The table below lists the density, formation energy and volume per atom of 14 crystals that contain gallium, all calculated with PBEsol in VASP.

```
crystal	structure	density (g/cm³)	formation energy (eV/atom)	volume per atom (Å³)
Al6GaBN8	F-43m	3.7	-1.227	10.003
AlGa3As2N2	Cm	5.2	-0.186	16.578
AlGa2In2BAs6	Cm	5.2	-0.144	22.644
AlGa5Sb4As2	Cm	5.3	-0.168	26.639
Ga7SbAs6	I-4m2	5.4	-0.270	23.482
GaIn4Sb5	Imm2	5.7	-0.079	33.366
AlGa3Sb2N2	Cmm2	5.7	-0.062	18.467
Y2Sc2Ga3N7	Imm2	6.0	-1.115	11.446
GaIn2Sb3	Cmcm	6.0	0.117	30.837
AlGaIn2O4	P-31m	6.6	-1.891	12.225
La4Ga2N5	C2/m	6.7	-1.044	17.162
GaIn5N6	P31m	6.8	-0.116	14.729
Zn4GaCuO6	P2/m	6.9	-1.261	9.887
GaBi	P4/nmm	9.0	0.044	25.649
```

Where the formation energy is higher, the volume per atom tends to be larger too. Compare AlGa3Sb2N2 with AlGa5Sb4As2. The formation energy is higher for AlGa3Sb2N2, −0.062 eV/atom against −0.168 eV/atom, and still the volume per atom of AlGa3Sb2N2 is smaller: 18.467 Å³ against 26.639 Å³. Compare GaIn5N6 with Ga7SbAs6 and the rule fails again. The formation energy is higher for GaIn5N6, −0.116 eV/atom rather than −0.270 eV/atom. The volume per atom, however, is smaller for GaIn5N6: 14.729 Å³, where Ga7SbAs6 has 23.482 Å³.